Layer spacing and density of states near the Fermi level calculated for sheets that contain titanium

The values in the table were obtained from rev-vdW-DF2 calculations in VASP and cover the layer spacing and density of states near the Fermi level of 10 sheets that contain titanium.

| crystal | form | layer spacing (Å) | DOS within 0.2 eV of the Fermi level (states/eV per atom) |
|---|---|---|---|
| Ti2PTe2 | parallel, Te over Te | 10.25 | 0.5 |
| TiMnSe3 | 2 layers | 9.27 | 0.7 |
| TiCrTe4 | 2 layers | 6.66 | 0.4 |
| TiTe2 | 3 layers | 6.60 | 0.5 |
| Ti2Te2C | 3 layers | 6.54 | 0.8 |
| HfTiTe2Se2 | 2 layers | 6.44 | 0.3 |
| TiSnSe3S | 2 layers | 6.09 | 0.2 |
| TiSe2 | 4 layers | 6.05 | 0.3 |
| HfTiSe2S2 | 2 layers | 5.98 | 0.1 |
| TiSeS | 2 layers | 5.90 | 0.2 |

A larger layer spacing tended to go with a higher density of states near the Fermi level in this set. The tendency did not hold for Ti2PTe2 and Ti2Te2C. Although the layer spacing of Ti2PTe2 was larger (10.25 Å, compared with 6.54 Å), its density of states near the Fermi level came out lower (0.5 states/eV per atom, compared with 0.8 states/eV per atom).